# Band gaps for a set of crystals of space group Immm that contain aluminium

The following 6 crystals of space group Immm that contain aluminium were calculated with LDA in CP2K, and the table gives their band gaps. The calculations were performed on structures previously relaxed with PBEsol. The mean atomic mass requires no calculation beyond the formula of each crystal.

```
crystal,band gap (eV),mean atomic mass (u)
Sc3Al2N5,0.4,25.9
Sc2AlN3,0.3,26.5
Al4InN5,2.9,29.3
ZnAl2,0.0,39.8
Al3Cu2,0.0,41.6
Y2AlSi2,0.0,52.2
```

A higher mean atomic mass mostly goes with a smaller band gap in this set. A counterexample is Al4InN5 against Sc3Al2N5: its mean atomic mass is higher (29.3 u against 25.9 u), but its band gap of 2.9 eV is larger than the 0.4 eV of Sc3Al2N5. Splitting the table by whether the crystals contain nitrogen gives mean band gaps of 1.2 eV for those 3 crystals and 0.0 eV for the others.